## Change in volume per atom and distance to the site's neighbours of point defects in crystals that contain nickel

This table holds calculated change in volume per atom and distance to the site's neighbours for 12 point defects in crystals that contain nickel. The calculations used PET-OMat-S and were run in UPET.

```
crystal      crystal structure                                             defect  change in volume (%)  mean distance to neighbours (Å)
Co3NiSi8                 Pm-3m                         Fe-doped, cell of 24 atoms                 0.269                             2.31
Fe3CoNi2                  Pmmm                         Zn-doped, cell of 36 atoms                 0.686                             2.55
Ti5NiPd2Si8                 Pm                                             10% Ta                 0.301                             2.64
Ni4Si3Ge                  Amm2                                           8.33% Al                 0.426                             2.44
NiSi2                 fluorite                                           12.5% Co                -0.984                             2.32
AlNi                 CsCl type                                           6.25% Cr                 0.918                             2.54
Sr2Ni2SiGe                Pmm2                         Al-doped, cell of 24 atoms                 0.482                             2.44
Co3NiSi4                P4/mmm                         Zn-doped, cell of 32 atoms                 2.417                             2.55
AlNiCu2                   P2/m  6.25% Au, +3.6% biaxial strain in the (010) plane                 1.049                             2.67
Co2NiSi6                I4/mmm                         Cu-doped, cell of 36 atoms                 0.674                             2.39
Ni                         fcc                                             3.7% W                 1.648                             2.50
Ni3Pt                     R-3m                                           16.7% Pd                 4.369                             2.65
```

Where the change in volume per atom is larger, the distance to the site's neighbours is mostly larger too. Compare Ni with 3.7% W with Ti5NiPd2Si8 with 10% Ta. The change in volume per atom is 1.648 % for Ni with 3.7% W and 0.301 % for Ti5NiPd2Si8 with 10% Ta. The distance to the site's neighbours is 2.50 Å for Ni with 3.7% W and 2.64 Å for Ti5NiPd2Si8 with 10% Ta, so Ni with 3.7% W has the smaller distance to the site's neighbours despite its larger change in volume per atom.

Another case is Zn-doped Co3NiSi4 compared with AlNiCu2 with 6.25% Au. Zn-doped Co3NiSi4 has the larger change in volume per atom of the two, 2.417 %, while AlNiCu2 with 6.25% Au has 1.049 %. However, the distance to the site's neighbours of Zn-doped Co3NiSi4 is 2.55 Å, which is smaller than the value for AlNiCu2 with 6.25% Au, 2.67 Å. Averaged over the 7 crystals that contain silicon, the change in volume per atom is 0.512 %. Over the remaining crystals it is 1.734 %.